Using VASP 6.6.1 with PBE+D3(BJ), the density of states near the Fermi level, maximum shift of a host atom and defect formation energy were calculated for 9 point defects in crystals that contain tellurium, and the table below presents them side by side.

```
crystal    crystal structure                                               defect  DOS within 0.4 eV of the Fermi level (states/eV per atom)  max. shift of a host atom (Å)  defect formation energy (eV)
Nb2TeS3                 P3m1     Te-on-S antisite (site 3 of 3), cell of 24 atoms                                                       0.71                           0.13                         1.197
W3MoTe4S4                 Pm            S vacancy (site 4 of 4), cell of 23 atoms                                                       0.38                           0.15                         2.825
BiSb3Te6                  Cm                    Sb interstitial, cell of 31 atoms                                                       0.28                           0.72                         1.496
ZrMoTeS3                P3m1    Mo-on-Zr antisite (site 2 of 2), cell of 36 atoms                                                       0.30                           0.15                         2.047
ReMoTeS3                P3m1                    Te interstitial, cell of 25 atoms                                                       0.23                           3.06                         3.198
HfTe2              CdI2 type                     H interstitial, cell of 28 atoms                                                       0.28                           0.29                         0.388
PdPtTe2S2                 Pm  S vacancy (next to 2 Pd and 1 Pt), cell of 23 atoms                                                       0.38                           0.23                         1.577
ZrTeSe                 P-6m2                  Te-on-Se antisite, cell of 24 atoms                                                       0.53                           0.13                         0.616
Hf2TeSe3                P3m1           Se vacancy (site 2 of 3), cell of 23 atoms                                                       0.33                           0.04                         3.976
```

Of all the crystals in the table, the Te-on-S antisite in Nb2TeS3 has the highest density of states near the Fermi level, at 0.71 states/eV per atom, whereas the Te interstitial in ReMoTeS3 has the lowest density of states near the Fermi level, at 0.23 states/eV per atom. If we order the crystals by maximum shift of a host atom, we see that those with a larger maximum shift of a host atom mostly have a lower density of states near the Fermi level, though not in every case. Compare the Te-on-S antisite in Nb2TeS3 with the Se vacancy in Hf2TeSe3: the Te-on-S antisite in Nb2TeS3 has the larger maximum shift of a host atom, 0.13 Å against 0.04 Å, while its density of states near the Fermi level of 0.71 states/eV per atom is higher than the 0.33 states/eV per atom of the Se vacancy in Hf2TeSe3. The defects considered here are neutral, and their energies refer to atoms exchanged with the pure elements.